### Computed surface energy and mean nearest-neighbour distance of selected films that contain gallium

Listed here are 8 films that contain gallium with their surface energy and mean nearest-neighbour distance. I obtained every value from CHGNet 0.3.0+D3(BJ) calculations run in the chgnet package.

```
crystal            crystal structure    film  surface energy (J/m²)  mean nearest-neighbour distance (Å)
Ga3AlAs4(11-20)                 P3m1  10.1 Å                   0.52                                2.429
GaP(110)                 zinc blende   5.8 Å                   0.73                                2.333
Ga2Se3(0001)                  P6_122  16.0 Å                   0.19                                2.425
Al4GaAs5(100)                   Imm2   6.0 Å                   0.68                                2.426
Ga2O3(0001)                     R-3c   4.5 Å                   0.90                                1.839
Al2GaAsP2(11-20)                P3m1   5.9 Å                   0.75                                2.346
Al2Ga2SbAsP2(010)                 Cm   6.0 Å                   0.65                                2.378
AlGa4InN6(010)                    Cm   9.8 Å                   1.35                                1.916
```

I see a general tendency for the surface energy to decrease as the mean nearest-neighbour distance increases. Ga3AlAs4(11-20) goes against this. Its mean nearest-neighbour distance is larger than that of Ga2Se3(0001) (2.429 Å against 2.425 Å), yet its surface energy is higher (0.52 J/m² against 0.19 J/m²). Ga2Se3(0001) and Al4GaAs5(100) have nearly the same mean nearest-neighbour distance (2.425 Å and 2.426 Å) but clearly different surface energy (0.19 J/m² and 0.68 J/m²). At the top end of mean nearest-neighbour distance is Ga3AlAs4(11-20) with 2.429 Å. At the bottom end is Ga2O3(0001) with 1.839 Å.